# Crystals that contain iridium: calculated elastic constant C44, Poisson's ratio, elastic constant C11 and bulk modulus

Collected here are the elastic constant C44, Poisson's ratio, elastic constant C11 and bulk modulus of 20 crystals that contain iridium. None of the values is taken from experiment, since each was obtained in a PBE calculation with VASP.

| crystal | C44 (GPa) | Poisson's ratio | C11 (GPa) | bulk modulus (GPa) |
|---|---|---|---|---|
| TaIr3 (Cu3Au type) | 253 | 0.24 | 534 | 327 |
| NbIr3 (Cu3Au type) | 246 | 0.24 | 522 | 317 |
| Ir2P (antifluorite) | 47 | 0.35 | 588 | 280 |
| MnIr (P4/mmm) | 219 | 0.22 | 586 | 274 |
| IrSi (P2_13) | 86 | 0.35 | 354 | 249 |
| Ta2Ir (I4/mcm) | 80 | 0.36 | 359 | 243 |
| CuIr (WC type) | 54 | 0.34 | 424 | 235 |
| TiAlIr2 (P4/mmm) | 100 | 0.30 | 351 | 229 |
| Co3IrSi4 (R3) | 95 | 0.31 | 348 | 226 |
| Al4RhIr3 (Im-3m) | 123 | 0.30 | 327 | 222 |
| GaIr (CsCl type) | 61 | 0.41 | 248 | 218 |
| Pd3Ir (Cu3Au type) | 112 | 0.32 | 286 | 211 |
| Al2CoIr (Heusler) | 123 | 0.30 | 282 | 203 |
| ZnRhIrGe (F-43m) | 60 | 0.40 | 239 | 201 |
| Ir2Sb (antifluorite) | 58 | 0.36 | 293 | 198 |
| CaIr2 (cubic Laves) | 76 | 0.33 | 230 | 167 |
| TiAlIr (P3m1) | 39 | 0.35 | 268 | 162 |
| BaIrO3 (cubic perovskite) | 72 | 0.34 | 214 | 161 |
| LiIn2Ir (Heusler) | 68 | 0.33 | 126 | 103 |
| IrSb3 (Im-3) | 53 | 0.25 | 195 | 98 |

The Poisson's ratio of GaIr, 0.41, is the highest in the set, whereas that of MnIr, 0.22, is the lowest. A general tendency emerges from the data, in that a lower Poisson's ratio is usually found in crystals with a higher elastic constant C44.

Not all crystals follow the trend, as IrSi and IrSb3 show. The elastic constant C44 is higher for IrSi (86 GPa versus 53 GPa), but the Poisson's ratio of IrSi, 0.35, is higher than that of IrSb3, 0.25. A close match in elastic constant C44 between CuIr and IrSb3, 54 GPa compared with 53 GPa, does not carry over to the Poisson's ratio, which is 0.34 for the former and 0.25 for the latter.